# Table of mean nearest-neighbour distance and work function for films that contain oxygen

For 13 films that contain oxygen, the table gives mean nearest-neighbour distance and work function as calculated with PBEsol in Quantum ESPRESSO.

```
crystal           crystal structure                     film  mean nearest-neighbour distance (Å)  work function (eV)
GeO2(001)                  I4_1/amd                   11.4 Å                                1.885                 6.7
TiCrO4(100)                    Cmmm                    6.4 Å                                1.811                 6.1
RuWO5(010)                     Amm2                    3.9 Å                                1.857                 5.7
TaWO4(010)                     Cmmm                   14.1 Å                                1.968                 4.9
MoO2(001)                     Fd-3m                    4.1 Å                                1.937                 4.9
TaCrO4(100)                    Cmmm                   12.9 Å                                1.909                 4.9
Nb3W3Se2O10(100)                  –  10 Å, Se at the surface                                2.055                 4.5
LiCoO2(11-20)                  R-3m                    7.0 Å                                1.896                 4.3
NaRhO2(11-20)                  R-3m                    7.8 Å                                2.089                 3.6
NbO(110)                      Pm-3m                    4.0 Å                                1.990                 3.2
Sr4Sb2O(100)                 I4/mmm                    7.4 Å                                2.824                 3.2
LiNbO2(11-20)              P6_3/mmc                    4.3 Å                                1.933                 3.0
Ba2CuO3(001)                   Immm                   19.5 Å                                2.183                 1.7
```

GeO2(001) has the largest work function, 6.7 eV, and Ba2CuO3(001) the smallest, 1.7 eV. In most cases, the crystals with the larger mean nearest-neighbour distance have the smaller work function. Nb3W3Se2O10(100) and LiNbO2(11-20) run against this: Nb3W3Se2O10(100) has the larger mean nearest-neighbour distance (2.055 Å against 1.933 Å), yet its work function is larger (4.5 eV against 3.0 eV). Similar mean nearest-neighbour distance does not mean similar work function: GeO2(001) and LiCoO2(11-20) have 1.885 Å and 1.896 Å, but 6.7 eV and 4.3 eV.